A table of mean nearest-neighbour distance and energy above the bulk for sheets that contain silicon

The table lists the mean nearest-neighbour distance and energy above the bulk of 9 sheets that contain silicon. All values were calculated with PET-OMat-S+D3(BJ) in UPET 0.3.1.

| crystal | form | mean nearest-neighbour distance (Å) | energy above the bulk (J/m²) |
|---|---|---|---|
| CrSiTe3 | 2 layers | 2.520 | 0.454 |
| SiPbAs2 | 3 layers | 2.461 | 0.256 |
| SiSnSe2S2 | 2 layers | 2.438 | 0.329 |
| SiGe5P6 | single layer | 2.329 | 0.377 |
| Si2AsP | single layer | 2.301 | 0.303 |
| SiGeP2 | 2 layers | 2.297 | 0.348 |
| SiP2 | 3 layers | 2.250 | 0.405 |
| SiS2 | 4 layers | 2.151 | 0.322 |
| SiPbN2 | single layer | 1.895 | 0.441 |

The mean nearest-neighbour distance does not follow the energy above the bulk in any clear way here. CrSiTe3 has the highest energy above the bulk, 0.454 J/m². SiPbAs2 has the lowest energy above the bulk, 0.256 J/m².